Here you will find 14 films with (001) faces together with their ionisation energy and band gap. Every value comes from an HSE03 calculation run in VASP. The structures used here were relaxed beforehand with PBEsol.

```
crystal	crystal structure	film	ionisation energy (eV)	band gap (eV)
Gd2YN3(001)	–	7 Å, Gd at the surface	2.896	0.33
PbSe(001)	rock salt	12.2 Å	4.587	1.20
PbTe(001)	rock salt	9.6 Å	4.664	1.06
CaS(001)	rock salt	8.5 Å	5.307	3.33
ThS2(001)	Pnma	12.8 Å	5.510	2.20
MnF2(001)	rutile	9.9 Å	5.784	3.35
CsI(001)	–	8 Å, Cs at the surface	6.015	4.70
AgCl(001)	rock salt	13.6 Å	6.117	2.22
MgO(001)	rock salt	8.4 Å	6.185	4.69
TlI(001)	–	8 Å, Tl at the surface	6.247	3.68
KI(001)	–	8 Å, K at the surface	6.268	4.50
Sr3Cd2O5(001)	–	13 Å, Cd at the surface	6.277	1.43
HfO2(001)	rutile	6.4 Å	7.429	5.39
ZrHfO4(001)	P2_1/c	10.7 Å	7.453	4.85
```

- There is a general trend in the table for the band gap to be larger where the ionisation energy is higher.
- One exception is Sr3Cd2O5(001). Its ionisation energy is higher than that of CsI(001) (6.277 eV against 6.015 eV), yet its band gap is smaller (1.43 eV against 4.70 eV).
- Averaged over the 4 crystals that contain oxygen, the ionisation energy is 6.836 eV. For the remaining crystals it is 5.340 eV.
- AgCl(001) and MgO(001) have nearly the same ionisation energy (6.117 eV and 6.185 eV), but their band gaps clearly differ: 2.22 eV against 4.69 eV.